Calculations with TASK, run in GPAW 26.7.0, gave the minimum direct gaps of 10 crystals that contain sulfur, which are listed in the table. All structures used here had first been relaxed with r2SCAN. No calculation was needed for the mean atomic mass, which followed from the formula. These calculations did not show whether all of these crystals can be made, and some of them exist only on paper.

```
crystal      structure  minimum direct gap (eV)  mean atomic mass (u)
Cd3TeS2          I-4m2                      1.9                  88.2
MgPbSeS           Pmm2                      3.0                  85.6
Ge8Te3Se2S3       C2/m                      0.5                  76.1
Zn4Se3S          P-43m                      3.0                  66.3
MgZn2Se2S         Imm2                      3.5                  57.5
Cu2ZnSnS4          I-4                      0.9                  54.9
Ca2SeS           P-4m2                      5.3                  47.8
Mg2SeS           P-4m2                      5.0                  39.9
Be2SeS           P-4m2                      4.0                  32.3
MgS           P4_2/mnm                      6.0                  28.2
```

A higher mean atomic mass tended to go with a smaller minimum direct gap in this set. The tendency did not hold for MgPbSeS and Cu2ZnSnS4. Although the mean atomic mass of MgPbSeS was higher (85.6 u, compared with 54.9 u), its minimum direct gap came out larger (3.0 eV, compared with 0.9 eV).